In this section we look at 12 iron-doped crystals that contain oxygen, whose distance to the site's neighbours and change in volume per atom were calculated with PET-OMat-S in UPET and are given in the table below.

| crystal | crystal structure | defect | mean distance to neighbours (Å) | change in volume (%) |
|---|---|---|---|---|
| MgZn3Cd2O6 | P3m1 | Fe-doped, cell of 36 atoms | 2.06 | 0.366 |
| BaSrTi2O6 | R3m | Fe-doped, cell of 40 atoms | 2.04 | −0.274 |
| LuNbSi2O8 | I-4m2 | Fe-doped, cell of 36 atoms | 1.82 | 2.378 |
| Ba3ZrHf2O9 | P4/mmm | Fe-doped, cell of 30 atoms | 2.07 | −1.438 |
| Mg2Zn3O5 | Cm | Fe-doped, cell of 30 atoms | 2.05 | 0.602 |
| ZnSnO3 | R-3 | Fe-doped, cell of 40 atoms | 2.06 | −1.070 |
| Ta2O5 | Cmmm | Fe-doped, cell of 28 atoms | 2.03 | −0.164 |
| MgZn2CdO4 | Cm | Fe-doped, cell of 32 atoms | 2.06 | 0.380 |
| HfTi2VO8 | Pm | Fe-doped, cell of 24 atoms | 1.99 | −0.438 |
| SrCu3Sn4O12 | Im-3 | Fe-doped, cell of 40 atoms | 2.07 | 0.631 |
| TiIrO4 | Cmmm | Fe-doped, cell of 24 atoms | 2.03 | −0.367 |
| MgZn3O4 | Amm2 | Fe-doped, cell of 32 atoms | 2.05 | 0.360 |

In this table, the change in volume per atom and the distance to the site's neighbours show no clear relation to each other. The change in volume per atom ranges from −1.438 % for Fe-doped Ba3ZrHf2O9 up to 2.378 % for Fe-doped LuNbSi2O8.